The table below gives the maximum gap near the Fermi level, substitution energy and distance to the site's neighbours for 13 zinc-doped crystals. All values were obtained from r2SCAN calculations carried out in the unnamed plane-wave code.

| crystal | crystal structure | defect | max. gap near the Fermi level (eV) | substitution energy (eV) | mean distance to neighbours (Å) |
|---|---|---|---|---|---|
| In7As6P | R3 | Zn-doped, cell of 28 atoms | 0.3 | 0.802 | 2.4609 |
| Sc2Ge2Te4Se | Cm | Zn-doped, cell of 36 atoms | 0.8 | 3.093 | 2.9647 |
| AlAgO2 | Pna2_1 | Zn-doped, cell of 32 atoms | 1.1 | 6.026 | 1.9406 |
| CdTe | wurtzite | Zn-doped, cell of 36 atoms | 1.2 | 0.085 | 2.6794 |
| Sc4Al2GaInN8 | P2/m | Zn-doped, cell of 32 atoms | 1.4 | 3.538 | 2.2346 |
| AlGaInP3 | P3m1 | Zn-doped, cell of 24 atoms | 1.6 | 1.465 | 2.3829 |
| ScGaCu2O4 | P-3m1 | Zn-doped, cell of 32 atoms | 1.7 | 1.530 | 2.1224 |
| Sc3Ga2InN6 | Cm | Zn-doped, cell of 24 atoms | 1.8 | 1.785 | 2.2245 |
| MnS | I-4m2 | Zn-doped, cell of 32 atoms | 2.2 | 0.429 | 2.3443 |
| Sr2NbAlO6 | Fm-3m | Zn-doped, cell of 40 atoms | 3.2 | 6.523 | 1.9855 |
| GeO2 | P3_121 | Zn-doped, cell of 27 atoms | 3.3 | 5.557 | 1.8707 |
| MgGeO3 | R-3 | Zn-doped, cell of 40 atoms | 4.5 | 2.914 | 2.1337 |
| BaMgF4 | Cmc2_1 | Zn-doped, cell of 24 atoms | 6.8 | 3.668 | 2.0380 |

A larger distance to the site's neighbours is, for most of the crystals, accompanied by a lower substitution energy. Comparing Zn-doped Sc2Ge2Te4Se and Zn-doped MnS shows a deviation from this behaviour, since Zn-doped Sc2Ge2Te4Se combines a larger distance to the site's neighbours (2.9647 Å against 2.3443 Å) with a substitution energy that is higher (3.093 eV against 0.429 eV). Zn-doped Sc4Al2GaInN8 and Zn-doped ScGaCu2O4 provide another counterexample, since Zn-doped Sc4Al2GaInN8 combines the larger distance to the site's neighbours of the two (2.2346 Å vs. 2.1224 Å) with a substitution energy that is higher than that of Zn-doped ScGaCu2O4 (3.538 eV vs. 1.530 eV). The substitution energy ranges from 0.085 eV for Zn-doped CdTe to 6.523 eV for Zn-doped Sr2NbAlO6. All defects considered are neutral, with energies given for atoms exchanged with the pure elements.